### Crystals that contain carbon: degree of spin polarisation near the Fermi level, net spin moment per atom and density of states near the Fermi level

Listed below are 7 crystals that contain carbon with their degree of spin polarisation near the Fermi level, net spin moment per atom and density of states near the Fermi level, as obtained from LDA (VWN) calculations in FLEUR. All structures had been relaxed with PBEsol before these calculations. The mean atomic mass derives from the composition alone and was not part of the calculations.

```
crystal,degree of spin polarisation (%),mean atomic mass (u),net moment per atom (μB),DOS within 0.2 eV of the Fermi level (states/eV per atom)
Ta2CrC3 (P-3m1),34,75,0.24,0.50
Mn6InSnC2 (P4/mmm),40,59,0.72,0.81
Mn6GaSnC2 (P4/mmm),40,54,0.68,0.80
Ga2Fe6C (P4/mmm),51,54,1.10,0.87
Mn6SiSnC2 (P4/mmm),35,50,0.55,0.73
Mn6AlSnC2 (P4/mmm),39,50,0.67,0.77
AlFe3C (Pm-3m),44,41,0.28,1.17
```

Where the degree of spin polarisation near the Fermi level is higher, the density of states near the Fermi level is mostly higher as well. An exception is Ga2Fe6C: its degree of spin polarisation near the Fermi level is higher than that of AlFe3C (51 % against 44 %), but its density of states near the Fermi level is lower (0.87 states/eV per atom against 1.17 states/eV per atom). Across the table, the degree of spin polarisation near the Fermi level ranges from 34 % for Ta2CrC3 to 51 % for Ga2Fe6C.